## Minimum optical phonon frequency, lattice parameter c and Debye temperature across a set of crystals of space group C2 that contain oxygen

The table summarizes PBE results from the unnamed code for the minimum optical phonon frequency, lattice parameter c and Debye temperature of 10 crystals of space group C2 that contain oxygen.

```
crystal	min. optical phonon at Γ (cm⁻¹)	c (Å)	elastic Debye temperature (K)
LuScSi2O7	113	4.7400	543
Ti2GeO6	75	6.0978	296
ScAlSi2O7	110	4.6334	712
Si2GeO6	114	5.5725	470
Hf2GeO6	67	6.4040	191
LaScSi2O7	75	4.7176	523
YScSi2O7	121	4.7309	598
Zr2GeO6	67	6.4535	223
SrAg4PbO4	42	6.4116	158
ScGaSi2O7	145	4.6870	632
```

The minimum optical phonon frequency and the Debye temperature tend to rise together, with a higher minimum optical phonon frequency generally accompanied by a higher Debye temperature. Still, there are departures from the trend, such as Si2GeO6 and ScAlSi2O7. Here Si2GeO6 has the higher minimum optical phonon frequency, at 114 cm⁻¹ against 110 cm⁻¹, while its Debye temperature is lower, at 470 K against 712 K. Of all entries, ScGaSi2O7 shows the highest minimum optical phonon frequency, 145 cm⁻¹, and SrAg4PbO4 the lowest, 42 cm⁻¹.